Calculated density of states near the Fermi level and maximum atomic spin moment for 17 point defects in crystals that contain manganese follow. Method: PBE, program: VASP 6.6.1.

```
crystal    crystal structure                                                               defect  DOS within 0.4 eV of the Fermi level (states/eV per atom)  max. spin moment of an atom (μB)
Ti2MnFe               P4/mmm  Ru-doped, +1.5% biaxial strain in the (001) plane, cell of 32 atoms                                                       0.73                              0.85
Mn2HN                   R-3m                                          N vacancy, cell of 27 atoms                                                       0.66                              2.03
Mn2Al5                P4/mbm                                                             12.5% Zn                                                       0.49                              2.06
MnB2                  P6/mmm                                   Mn-on-B antisite, cell of 24 atoms                                                       0.45                              2.11
HfMnBe24                C2/m                                           Zn-doped, cell of 26 atoms                                                       0.21                              2.43
MnGaGe                P4/nmm                                                               25% Ti                                                       0.45                              2.44
MnAlFe2              Heusler                                  Mn-on-Al antisite, cell of 32 atoms                                                       0.97                              2.54
Mn3Co3Sn2               Amm2                                                             8.33% Ti                                                       1.08                              2.67
MnFeNi                  I4mm                                  Ni-on-Mn antisite, cell of 54 atoms                                                       1.15                              2.73
MnZn3             Cu3Au type                                     H interstitial, cell of 33 atoms                                                       0.53                              2.97
MnNiGe              P6_3/mmc                                                             16.7% Au                                                       0.68                              3.04
MnCoNi6               P4/mmm                 Ni vacancy (next to 4 Mn and 8 Ni), cell of 31 atoms                                                       1.19                              3.48
MnCuAs                  Pnma                                           Zn-doped, cell of 24 atoms                                                       0.55                              3.53
MnFe7N2               P4/mmm                                   Fe-on-N antisite, cell of 40 atoms                                                       1.01                              3.65
NaLiMn2S4               Pmm2                                                             12.5% As                                                       0.27                              3.65
MnNiSb          half-Heusler                                         Ni vacancy, cell of 23 atoms                                                       0.35                              3.75
MnHg               CsCl type                                  Hg-on-Mn antisite, cell of 32 atoms                                                       0.62                              3.81
```

Of all entries, the Ni vacancy in MnCoNi6 shows the highest density of states near the Fermi level (1.19 states/eV per atom) and Zn-doped HfMnBe24 the lowest (0.21 states/eV per atom). No clear link between density of states near the Fermi level and maximum atomic spin moment appears in these data. For the 4 crystals that contain iron, the mean density of states near the Fermi level comes to 0.96 states/eV per atom. The other crystals give 0.58 states/eV per atom.